Computed elastic constant C12, mean nearest-neighbour distance and elastic constant C11 of crystals that contain platinum

For 10 crystals that contain platinum, the table gives the elastic constant C12, mean nearest-neighbour distance and elastic constant C11, as calculated with SevenNet-l3i5 in SevenNet.

```
crystal      structure  C12 (GPa)  mean nearest-neighbour distance (Å)  C11 (GPa)
CoPtSeO            R3m       44.4                                 2.10       70.7
Ni3PtSi2Ge2       P4mm      143.8                                 2.37      136.1
Ni3PdPt2Si6       P4mm      205.6                                 2.38      194.8
Pt2Si3           P-3m1      211.3                                 2.48      161.8
PtS          rock salt      126.9                                 2.55      140.4
FeCoNi3Pt3       P-4m2      227.3                                 2.56      355.2
MnCoNi3Pt3       P-4m2      174.3                                 2.58      290.9
Ga4AgPt         P4/mmm       46.9                                 2.64       87.3
Ta2CuPt         P4/mmm      190.7                                 2.70      205.5
HgPt6Sn           R-3m      164.3                                 2.75      228.4
```

The elastic constant C11 tends to be higher where the elastic constant C12 is higher. Pt2Si3 and MnCoNi3Pt3 go against this. Pt2Si3 has the higher elastic constant C12 (211.3 GPa against 174.3 GPa), yet its elastic constant C11 is lower: 161.8 GPa against 290.9 GPa. A further counterexample is Ni3PdPt2Si6 compared with HgPt6Sn. Its elastic constant C12 is higher (205.6 GPa against 164.3 GPa), and its elastic constant C11 is nevertheless lower (194.8 GPa against 228.4 GPa). The highest elastic constant C11 belongs to FeCoNi3Pt3, at 355.2 GPa. The lowest belongs to CoPtSeO, at 70.7 GPa.